### Crystals of space group I4/mcm that contain chlorine, calculated lattice parameter a and formation energy

Listed are 11 crystals of space group I4/mcm that contain chlorine with their lattice parameter a and formation energy, as calculated with PBEsol in VASP 6.6.1. The mean atomic mass column follows directly from each formula and was not calculated.

| crystal | a (Å) | mean atomic mass (u) | formation energy (eV/atom) |
|---|---|---|---|
| KHCl2 | 6.85 | 27.75 | −1.323 |
| Cs3MgCl5 | 9.10 | 66.70 | −2.008 |
| Cs3NiCl5 | 9.03 | 70.52 | −1.542 |
| La3In4Cl | 8.62 | 113.93 | −0.920 |
| CsPbCl3 | 7.77 | 89.29 | −1.556 |
| Cs3ZnCl5 | 9.13 | 71.26 | −1.807 |
| Na3ZnCl5 | 7.63 | 34.62 | −1.540 |
| Rb3ZnCl5 | 8.73 | 55.45 | −1.761 |
| K3ZnCl5 | 8.40 | 39.99 | −1.736 |
| ZnTl3Cl5 | 8.21 | 95.09 | −1.059 |
| Cs3CdCl5 | 9.08 | 76.49 | −1.745 |

The lattice parameter a is largest for Cs3ZnCl5, at 9.13 Å, and smallest for KHCl2, at 6.85 Å. In most cases, the formation energy decreases as the lattice parameter a increases.

The trend does not hold for La3In4Cl and CsPbCl3. With 8.62 Å against 7.77 Å, the lattice parameter a of La3In4Cl is larger, while its formation energy, −0.920 eV/atom against −1.556 eV/atom, is higher. The 5 crystals that contain caesium have a mean lattice parameter a of 8.82 Å, the others one of 8.07 Å. The lattice parameter a increases at every step down the group: Na3ZnCl5 7.63 Å, K3ZnCl5 8.40 Å, Rb3ZnCl5 8.73 Å, Cs3ZnCl5 9.13 Å. Cs3MgCl5 and Cs3NiCl5 match closely in lattice parameter a, at 9.10 Å and 9.03 Å, while their formation energy values, −2.008 eV/atom and −1.542 eV/atom, are clearly apart.